**Computed values for point defects in crystals that contain iridium: density of states near the Fermi level and defect formation energy**

Calculations with PBEsol in Quantum ESPRESSO gave the density of states near the Fermi level and defect formation energy of 12 point defects in crystals that contain iridium. The table below shows the results.

| crystal | crystal structure | defect | DOS within 0.4 eV of the Fermi level (states/eV per atom) | defect formation energy (eV) |
|---|---|---|---|---|
| TiIrO4 | Cmmm | N interstitial, cell of 25 atoms | 0.334 | 3.560 |
| LaIrSi3 | I4mm | Ir-on-Si antisite (5-fold site), cell of 25 atoms | 0.343 | -0.036 |
| AlIr | CsCl type | Ir-on-Al antisite, cell of 32 atoms | 0.363 | 5.665 |
| Al3CoNiIr | P4mm | Ir-on-Co antisite, cell of 24 atoms | 0.390 | -0.616 |
| BaIr2P2 | I4/mmm | P vacancy, cell of 24 atoms | 0.443 | 2.245 |
| CaIrO3 | Cmcm | O vacancy (5-fold site), cell of 29 atoms | 0.503 | 3.270 |
| Ir3W | P6_3/mmc | N interstitial, cell of 25 atoms | 0.598 | 2.962 |
| Ag3Ir3W4Mo2 | Pm | Ag-on-Ir antisite (next to 2 Ag, 2 Ir, 4 Mo and 4 W), cell of 24 atoms | 0.647 | 1.874 |
| IrMo | WC type | N interstitial, cell of 37 atoms | 0.741 | 1.280 |
| CaIr2 | cubic Laves | Ir-on-Ca antisite, cell of 24 atoms | 0.945 | 4.248 |
| Ir6Ru | C2/m | Ir vacancy (next to 10 Ir and 2 Ru), cell of 27 atoms | 0.954 | 2.209 |
| CuIr | WC type | H interstitial, cell of 37 atoms | 1.059 | 0.188 |

The defect formation energy ranges from -0.616 eV for the Ir-on-Co antisite in Al3CoNiIr to 5.665 eV for the Ir-on-Al antisite in AlIr. These crystals show no clear trend in the density of states near the Fermi level with the defect formation energy. The defect formation energy is almost equal for the P vacancy in BaIr2P2 (2.245 eV) and the Ir vacancy in Ir6Ru (2.209 eV). The density of states near the Fermi level is not: 0.443 states/eV per atom against 0.954 states/eV per atom. All defects here are neutral, and their energies refer to atoms exchanged with the pure elements.